Density, volume per atom and lattice parameter b for a set of crystals of space group Pmn2_1

The table lists density, volume per atom and lattice parameter b for 7 crystals of space group Pmn2_1. All values were obtained from optB86b-vdW calculations in VASP 6.6.1.

```
crystal   density (g/cm³)  volume per atom (Å³)  b (Å)
TiPtSiGe              8.8                  16.1   5.63
PbO                   9.9                  18.8   6.02
NiPtSiGe             10.1                  14.5   5.50
CoPtSiGe             10.4                  14.2   5.37
SnO                   6.0                  18.6   5.83
PdPtSiGe             10.5                  15.8   5.79
NiPdGe2               8.5                  15.1   5.61
```

The data show a tendency for lattice parameter b to be larger where volume per atom is larger. For TiPtSiGe and PdPtSiGe, the trend is reversed: 16.1 Å³ against 15.8 Å³ in volume per atom, but 5.63 Å against 5.79 Å in lattice parameter b, so the lattice parameter b of TiPtSiGe is smaller.